### Formation energy and volume per atom of crystals of space group Fmm2

This table covers 12 crystals of space group Fmm2. For each, the formation energy and volume per atom were computed with PBEsol. GPAW was used.

```
crystal,formation energy (eV/atom),volume per atom (Å³)
AlGa3As2P2,-0.3769,21.8
TaWMoSi6,-0.5044,13.7
Li2NbSe2,-0.6496,20.3
SiGe2Sn2Pb3,0.2210,31.5
Ga2Tl2Te3Se,-0.3726,28.4
Ga3InSb2As2,-0.1713,27.0
Mg3ZnSe2S2,-1.1592,23.4
GaIn3Sb2As2,-0.1382,29.7
Al2Ga2Bi3As,-0.0224,29.3
Ga4GeSb2Te,-0.1298,27.5
Si3Ge,0.1187,22.0
Ta3Si4Ge2,-0.4146,14.9
```

On the whole, the volume per atom is larger in crystals whose formation energy is higher. The trend is not without exceptions. Si3Ge is an exception. Its formation energy is higher than that of Ga2Tl2Te3Se (0.1187 eV/atom against -0.3726 eV/atom). Yet its volume per atom, 22.0 Å³, is smaller than that of Ga2Tl2Te3Se, 28.4 Å³.